Bulk modulus and elastic constant C44 of crystals of space group R3 from calculation

Calculations with MACE-MPA-0 in MACE 0.3.16 supply the bulk modulus and elastic constant C44 of 9 crystals of space group R3, and the table collects the results. The mean atomic mass requires no calculation of the crystal at all, since it follows from the formula.

```
crystal,bulk modulus (GPa),mean atomic mass (u),C44 (GPa)
TiAl2GaO6,201,26.75,83.2
Li2BiAsO6,65,39.38,7.9
Mn2CdSnO6,158,43.70,48.0
ZnGeSn2O6,136,47.14,53.0
LiTiSnBiO6,110,47.85,47.3
AlGa4InP6,81,50.54,36.0
Zn2GePbO6,164,50.66,58.4
La5ScO9,83,58.90,48.9
Lu3GaO6,158,69.06,70.2
```

If we order the crystals by bulk modulus, we see that those with a higher bulk modulus mostly also have a higher elastic constant C44, though not in every case. Mn2CdSnO6 and ZnGeSn2O6 run against this tendency. Mn2CdSnO6 has the higher bulk modulus (158 GPa against 136 GPa), while its elastic constant C44 of 48.0 GPa is lower than the 53.0 GPa of ZnGeSn2O6. Among the crystals in the table, 3 contain gallium. Their mean elastic constant C44 is 63.1 GPa, whereas the mean for the others is 43.9 GPa.